**Table of mean nearest-neighbour distance, density and density of states near the Fermi level for crystals of space group Cmcm**

The table covers 7 crystals of space group Cmcm. Their mean nearest-neighbour distance, density and density of states near the Fermi level were obtained from calculations with r2SCAN in GPAW 26.7.0. Unlike the other columns, the mean atomic mass does not come from the calculations but from the formula.

```
crystal  mean nearest-neighbour distance (Å)  density (g/cm³)  DOS within 0.2 eV of the Fermi level (states/eV per atom)  mean atomic mass (u)
MnCu2Sn                               2.6777              8.3                                                       0.40                 75.19
TiAl                                  2.6445              3.8                                                       0.72                 37.42
AlMoB                                 2.1559              6.4                                                       0.22                 44.58
NiB                                   1.9344              7.3                                                       0.27                 34.75
YAg                                   3.0210              6.6                                                       0.79                 98.39
YRe2SiC                               2.1976             10.8                                                       0.42                100.28
LaNiSi2                               2.5401              5.8                                                       0.41                 63.44
```

Crystals with a larger mean nearest-neighbour distance tend to have a higher density of states near the Fermi level as well. MnCu2Sn and YRe2SiC do not follow this: MnCu2Sn has the larger mean nearest-neighbour distance (2.6777 Å against 2.1976 Å), but its density of states near the Fermi level is lower (0.40 states/eV per atom against 0.42 states/eV per atom).